Calculations with PET-MAD-S 1.6 in UPET gave the change in volume per atom and substitution energy of the 7 beryllium-doped crystals shown below.

```
crystal      crystal structure                      defect  change in volume (%)  substitution energy (eV)
Mg2Cd4TeSe5               P3m1  Be-doped, cell of 48 atoms                -1.536                      1.79
Al3Ga4As7                   Cm  Be-doped, cell of 28 atoms                -2.078                      0.83
AlGa3SbAsP2               Aem2  Be-doped, cell of 32 atoms                -1.795                      0.73
AuSn                 NiAs type  Be-doped, cell of 32 atoms                -1.244                      0.73
GaInSbAs                   R3m  Be-doped, cell of 28 atoms                -2.590                      0.58
AlCuSe2                  I-42d  Be-doped, cell of 32 atoms                -1.714                      0.53
Al2InBSb4                  R3m  Be-doped, cell of 32 atoms                 0.869                     -1.47
```

Be-doped Al2InBSb4 shows the largest change in volume per atom of the set, 0.869 %, and Be-doped GaInSbAs the smallest, -2.590 %. Knowing the change in volume per atom of a crystal in this table says little about its substitution energy.

Defect energies are given for neutral defects, with atoms exchanged with the pure elements.